Computed Debye temperature and volume per atom of selected crystals of space group P-3m1 that contain carbon

For 12 crystals of space group P-3m1 that contain carbon, the Debye temperature and volume per atom were calculated with MACE at the MACE-MPA-0 level and are given in the table.

| crystal | elastic Debye temperature (K) | volume per atom (Å³) |
|---|---|---|
| Nb2CrCN2 | 600.34 | 10.18 |
| HfTi2CN2 | 696.12 | 10.52 |
| TiNb2CN2 | 661.33 | 10.60 |
| Ta2NbC3 | 606.83 | 11.27 |
| HfTaMoC3 | 589.35 | 11.30 |
| HfNb2CN2 | 520.94 | 11.37 |
| Zr4Nb2CN5 | 665.90 | 11.80 |
| Zr3CN2 | 686.06 | 12.49 |
| Zr2CN4 | 416.46 | 12.82 |
| Ta2NbSiC2 | 346.69 | 13.28 |
| HfTa2SiC2 | 345.58 | 13.60 |
| TaNbC | 420.74 | 13.91 |

A higher Debye temperature usually goes together with a smaller volume per atom in this table. Zr3CN2 has a higher Debye temperature than Nb2CrCN2 (686.06 K against 600.34 K), but its volume per atom is larger (12.49 Å³ against 10.18 Å³).

Zr4Nb2CN5 and Ta2NbC3 form another exception. Although Zr4Nb2CN5 has a higher Debye temperature than Ta2NbC3 (665.90 K and 606.83 K), the volume per atom of Zr4Nb2CN5 (11.80 Å³) is larger than that of Ta2NbC3 (11.27 Å³). With 696.12 K, HfTi2CN2 has the highest Debye temperature in the table, while HfTa2SiC2 has the lowest, 345.58 K. The mean Debye temperature is 461.84 K for the 5 crystals that contain tantalum and 606.74 K for all other crystals in the table. These results do not indicate whether every listed crystal can be made. Some of the crystals exist only on paper.